In this example, VASP and PBE were used to calculate the volume per atom, formation energy and density for 11 crystals that contain vanadium, and the results are collected in the table below. The column with the mean atomic mass is worked out from the formula and is not an output of the calculations.

```
crystal,structure,mean atomic mass (u),volume per atom (Å³),formation energy (eV/atom),density (g/cm³)
VGaO4,Cmmm,30.8,10.27,-1.99,4.98
VRe2Sn,Ama2,135.5,16.10,0.25,13.97
VCo2Si6,P-3m1,37.5,13.68,-0.33,4.55
VMoSe5,I4mm,77.4,36.12,-0.06,3.56
VCoNi3Mo,C2,63.7,11.85,-0.13,8.92
V3GeTe5Se,Fmm2,94.2,20.93,-0.25,7.48
VMn3N,Pm-3m,46.0,10.36,-0.28,7.36
YNbV5Sn6,Cmm2,88.4,19.22,-0.23,7.64
Li2VCo3O8,R-3m,26.4,9.38,-1.64,4.67
VGaCu4Se8,C2,71.9,23.06,-0.24,5.18
VNi2,Immm,56.1,11.46,-0.25,8.13
```

Next, compare volume per atom and mean atomic mass. In this table, a larger volume per atom usually goes along with a higher mean atomic mass. Exceptions do occur, such as VMoSe5 compared with VRe2Sn. With 36.12 Å³ against 16.10 Å³, VMoSe5 has the larger volume per atom, but its mean atomic mass (77.4 u) is lower than that of VRe2Sn (135.5 u). Another counterexample comes from VCo2Si6 and VNi2. If you look at the volume per atom, VCo2Si6 has the larger value (13.68 Å³ against 11.46 Å³). Now look at the mean atomic mass. Here VCo2Si6 has 37.5 u and VNi2 has 56.1 u, so the mean atomic mass of VCo2Si6 is lower than that of VNi2. Among these crystals, VMoSe5 has the largest volume per atom (36.12 Å³). The smallest value, 9.38 Å³, is found for Li2VCo3O8. A general point about PBE: its volumes tend to be slightly too large, and its densities slightly too low. One caution: a calculation like this cannot show that all of these crystals can be made, and some of them exist only on paper.